**Computed maximum shift of a host atom, outward shift of the neighbours and defect formation energy across germanium vacancies**

This section collects maximum shift of a host atom, outward shift of the neighbours and defect formation energy for 10 germanium vacancies. The values are results of PET-OMat-S calculations carried out with UPET 0.3.1.

| crystal | crystal structure | defect | max. shift of a host atom (Å) | mean outward shift of neighbours (Å) | defect formation energy (eV) |
|---|---|---|---|---|---|
| GeO2 | I4_1/amd | Ge vacancy, cell of 29 atoms | 0.377 | 0.166 | 10.6 |
| Co2SiGe | P2_1 | Ge vacancy (next to 7 Co, 3 Ge and 3 Si), cell of 31 atoms | 0.170 | -0.042 | 1.2 |
| Ta2SiGe | Pmm2 | Ge vacancy, cell of 31 atoms | 0.192 | -0.072 | 2.1 |
| Cr6CdGe | Pm-3 | Ge vacancy, cell of 31 atoms | 0.102 | -0.101 | 3.2 |
| GeSb2Te4 | – | Ge vacancy, sheet, cell of 27 atoms | 0.276 | -0.212 | 1.1 |
| Si2GeC | Cm | Ge vacancy (site 2 of 3), cell of 23 atoms | 0.502 | -0.213 | 0.5 |
| SiGe5 | Imm2 | Ge vacancy (next to 2 Ge and 2 Si), cell of 29 atoms | 0.381 | -0.309 | 3.0 |
| Si6Ge | R3m | Ge vacancy (site 1 of 2), cell of 41 atoms | 0.655 | -0.394 | 3.4 |
| Si5Ge6Sn | P3m1 | Ge vacancy (site 5 of 6), cell of 47 atoms | 0.475 | -0.406 | 0.8 |
| Si2Ge5Sn | R3m | Ge vacancy (site 2 of 5), cell of 31 atoms | 2.081 | -0.600 | 2.4 |

In this table, the defect formation energy and the outward shift of the neighbours show no clear relation to each other. At the upper end of the defect formation energy column stands the Ge vacancy in GeO2 with 10.6 eV. At the lower end stands the Ge vacancy in Si2GeC with 0.5 eV.

Each defect is taken as neutral, and its energy is computed for atoms exchanged with the pure elements.